Results: density, formation energy and minimum optical phonon frequency for crystals that contain lead

This table holds the density, formation energy and minimum optical phonon frequency of 8 crystals that contain lead, calculated with MACE-MPA-0 in MACE.

```
crystal             density (g/cm³)  formation energy (eV/atom)  min. optical phonon at Γ (cm⁻¹)
Sc2TiPbO6 (Pmn2_1)            5.926                      -2.956                            65.84
Hf2SiPbO8 (I-4m2)             7.919                      -2.694                           -45.15
ZrNbPb2O6 (P4/mmm)            8.023                      -2.308                          -123.32
NbSnPb2O6 (I4/m)              8.561                      -1.799                           -86.20
BaCa2PbO (P4/mmm)             5.336                      -1.471                            52.19
CaRu2PbO6 (R3m)               7.112                      -1.413                          -217.48
Zn5PbSe3S3 (P3m1)             4.964                      -0.666                            11.79
TiPb2C3 (P3m1)                8.629                       1.123                          -441.42
```

On the whole, the minimum optical phonon frequency is lower where the density is higher. Sc2TiPbO6 and Zn5PbSe3S3 go against this. Sc2TiPbO6 has the higher density of the two, 5.926 g/cm³ compared with 4.964 g/cm³, but its minimum optical phonon frequency, 65.84 cm⁻¹, is higher than the 11.79 cm⁻¹ of Zn5PbSe3S3. For NbSnPb2O6 I get a density of 8.561 g/cm³ and for TiPb2C3 one of 8.629 g/cm³, so nearly the same. Their minimum optical phonon frequencies, -86.20 cm⁻¹ and -441.42 cm⁻¹, are clearly apart. In the table of phonon frequencies, a negative value stands for an imaginary frequency, and that tells me the structure is not stable in this form.